**Density, mean nearest-neighbour distance, minimum optical phonon frequency and maximum zone-centre phonon frequency without LO shift across crystals that contain germanium**

The table below lists the density, mean nearest-neighbour distance, minimum optical phonon frequency and maximum zone-centre phonon frequency without LO shift of 19 crystals that contain germanium. All values were calculated with r2SCAN in the unnamed plane-wave code.

```
crystal                density (g/cm³)  mean nearest-neighbour distance (Å)  min. optical phonon at Γ (cm⁻¹)  max. phonon at Γ, no LO shift (cm⁻¹)
Si2GeSnO8 (P1)                     3.4                               1.6754                             76.7                                1151.8
SiGeO4 (P2)                        3.5                               1.6515                             65.2                                1122.6
Si3GeO8 (Immm)                     4.8                               1.7730                            214.8                                 937.8
GeSnO4 (P2/c)                      6.8                               1.9039                            155.2                                 790.7
MgGeO3 (Cmcm)                      5.3                               1.9288                            128.0                                 753.6
MgGeBiN (P3m1)                     6.1                               2.1515                             91.2                                 647.6
GePb3O4 (I4mm)                     8.2                               2.1500                            -39.9                                 519.1
GePb4C3 (P-4m2)                    8.9                               2.3785                             33.0                                 493.4
Ge3P4 (P6_3/m)                     3.4                               2.3338                           -188.7                                 411.9
Si3Ge4Sn (R3m)                     4.4                               2.4222                             49.8                                 404.1
Si4Ge5Pb (I-4m2)                   4.9                               2.4420                             39.1                                 398.2
MgGeAsP (I2_12_12_1)               3.6                               2.4176                             94.5                                 366.0
Ge2Se3S (C2)                       4.2                               2.3034                             57.9                                 364.8
TiRu2Ge (P4/mmm)                   9.6                               2.6201                            120.4                                 320.6
TiPtGe (half-Heusler)             10.0                               2.5752                            197.0                                 248.1
ZnCu2GeTe2Se2 (P1)                 5.8                               2.4548                             60.1                                 238.2
CaMgGeSe3 (P-6)                    4.1                               2.6759                           -147.4                                 214.1
Hf4PdPt3Ge4 (P-43m)               12.2                               2.6477                             97.3                                 211.6
CuGeAs (half-Heusler)              6.6                               2.5794                             70.2                                 148.1
```

The mean nearest-neighbour distance ranges from 1.6515 Å for SiGeO4 to 2.6759 Å for CaMgGeSe3. Where the maximum zone-centre phonon frequency without LO shift is higher, the mean nearest-neighbour distance is mostly smaller. The tendency does not hold for Si3Ge4Sn and Ge2Se3S: Si3Ge4Sn has the higher maximum zone-centre phonon frequency without LO shift, 404.1 cm⁻¹ against 364.8 cm⁻¹, but a larger mean nearest-neighbour distance, 2.4222 Å against 2.3034 Å. TiRu2Ge and ZnCu2GeTe2Se2 form a second exception. TiRu2Ge has the higher maximum zone-centre phonon frequency without LO shift of the two, at 320.6 cm⁻¹ against 238.2 cm⁻¹. Its mean nearest-neighbour distance, however, is larger than that of ZnCu2GeTe2Se2, at 2.6201 Å against 2.4548 Å.

Some frequencies in the table carry a negative sign. These entries stand for imaginary modes. Their presence shows that the structure is not stable in this form. These calculations say nothing about whether every crystal listed can be made. Some of the crystals exist only on paper.